# Longitudinal speed of sound and estimated Vickers hardness of crystals that contain gallium: calculated values

The following table presents the longitudinal speed of sound and estimated Vickers hardness of 15 crystals that contain gallium, as calculated with PBEsol using VASP.

| crystal | longitudinal speed of sound (km/s) | estimated Vickers hardness (GPa) |
|---|---|---|
| Ga2InSb3 (P6_3mc) | 3.753 | 4 |
| AlGaIn2Sb4 (I-42m) | 3.832 | 4 |
| GaIn2SbAs2 (Cm) | 4.021 | 4 |
| Al3GaSb2As2 (Pmm2) | 4.937 | 5 |
| Ga4Sb3P (Pmm2) | 4.382 | 5 |
| AlGa2In3P6 (C222) | 5.488 | 6 |
| GaAl3As4 (P-43m) | 5.534 | 6 |
| Ga4In3P7 (R3m) | 5.391 | 6 |
| AlGa2As2P (I-4m2) | 5.536 | 7 |
| Al2Ga3InP6 (P-4m2) | 6.221 | 7 |
| Ga5InP6 (Pmm2) | 5.837 | 7 |
| Ga4AsP3 (Amm2) | 5.761 | 8 |
| AlGa2P2N (I-4m2) | 6.748 | 9 |
| Ga4AsN3 (P-43m) | 6.260 | 11 |
| AlGa2PN2 (I-4m2) | 7.296 | 12 |

Among the crystals in the table, AlGa2PN2 has the highest longitudinal speed of sound, at 7.296 km/s, and Ga2InSb3 has the lowest longitudinal speed of sound, at 3.753 km/s. In general, the longitudinal speed of sound tends to be higher where the estimated Vickers hardness is higher. A counterexample is provided by Ga4AsP3 and Al2Ga3InP6. With an estimated Vickers hardness of 8 GPa, Ga4AsP3 exceeds the 7 GPa of Al2Ga3InP6 in this respect, yet its longitudinal speed of sound is lower: 5.761 km/s, as opposed to 6.221 km/s for Al2Ga3InP6. The 5 crystals that contain antimony have a mean longitudinal speed of sound of 4.185 km/s, while the remaining crystals have a mean of 6.007 km/s.